Using r2SCAN+rVV10 calculations run in the unnamed code, the minimum direct gaps were determined for 11 crystals of space group P-6m2. The results are shown below. The mean atomic mass given in the table is not a calculated result but follows directly from the chemical formula.

```
crystal     mean atomic mass (u)  minimum direct gap (eV)
Lu2Cl3F3                   64.16                      5.0
ScAlIn2O6                  39.76                      3.1
Sc5AlN6                    27.98                      1.8
WMoS4                      68.01                      1.6
W3MoS8                     75.33                      1.5
GaSe                       74.35                      1.4
ZnSnTe2                   109.82                      1.2
La2BeSb2Se                101.55                      0.9
ZnSnSe2                    85.51                      0.8
La2BeSb2S                  93.74                      0.7
MoTeSe                    100.84                      0.5
```

Of the crystals listed, Lu2Cl3F3 has the largest minimum direct gap (5.0 eV), while the smallest minimum direct gap belongs to MoTeSe (0.5 eV). On the whole, the mean atomic mass runs against the minimum direct gap, with crystals of larger minimum direct gap mostly showing a lower mean atomic mass. The trend does not hold for every pair. For ZnSnTe2 the minimum direct gap is 1.2 eV, larger than the 0.7 eV of La2BeSb2S, but the mean atomic mass of ZnSnTe2 is 109.82 u, which is higher than the 93.74 u found for La2BeSb2S.